The table below lists the outward shift of the neighbours, maximum shift of a host atom and density of states near the Fermi level of 6 iridium vacancies in crystals that contain oxygen, calculated with r2SCAN in the unnamed code.

```
crystal,crystal structure,defect,mean outward shift of neighbours (Å),max. shift of a host atom (Å),DOS within 0.4 eV of the Fermi level (states/eV per atom)
BaIr2O6,P-31m,"Ir vacancy, cell of 26 atoms",0.346,0.4,0.6
SrCaIr3O8,R3m,"Ir vacancy, cell of 25 atoms",0.273,0.4,0.6
IrBiO4,C2/c,"Ir vacancy, cell of 35 atoms",0.144,0.3,0.5
TiIr2WO8,Immm,"Ir vacancy, cell of 23 atoms",0.170,0.3,0.3
IrWO4,I4_1md,"Ir vacancy, cell of 23 atoms",0.116,0.2,0.2
IrO2,P4_2/mnm,"Ir vacancy, cell of 23 atoms",0.107,0.1,0.5
```

A larger outward shift of the neighbours mostly goes together with a larger maximum shift of a host atom in this table. The largest outward shift of the neighbours in the table is found for the Ir vacancy in BaIr2O6 (0.346 Å), and the smallest outward shift of the neighbours for the Ir vacancy in IrO2 (0.107 Å).